### Calculated density, volume per atom and formation energy for crystals of space group Cmcm

For 11 crystals of space group Cmcm, the density, volume per atom and formation energy given below were obtained from MACE-MPA-0 calculations performed in MACE 0.3.16. Unlike the other quantities, the mean atomic mass is obtained from the formula rather than from the calculations.

```
crystal,density (g/cm³),volume per atom (Å³),formation energy (eV/atom),mean atomic mass (u)
Ga2Tl2Te3S,6.387,31.30,-0.440,120.38
ZrCu,7.228,17.78,-0.135,77.39
Ti2W,9.568,16.17,0.118,93.19
Ti2Pd3,8.689,15.86,-0.601,83.00
SrPbO3,7.593,15.00,-1.872,68.56
LiNbO3,3.365,14.59,-2.531,29.57
Al2Cu,4.463,14.57,-0.057,39.17
Co2NiSi6,4.869,13.08,-0.467,38.34
VB,5.598,9.16,-0.820,30.88
MgAl2O4,3.825,8.82,-3.021,20.32
NiC,7.262,8.08,0.604,35.35
```

Across the table, volume per atom and mean atomic mass tend to increase together: crystals with a larger volume per atom mostly have a higher mean atomic mass. LiNbO3 and Co2NiSi6 run counter to this trend. The volume per atom is 14.59 Å³ for LiNbO3 and 13.08 Å³ for Co2NiSi6, whereas the mean atomic mass is 29.57 u and 38.34 u, so that the mean atomic mass of LiNbO3 is lower despite its larger volume per atom. Ga2Tl2Te3S has the largest volume per atom in the table (31.30 Å³), and NiC the smallest volume per atom (8.08 Å³).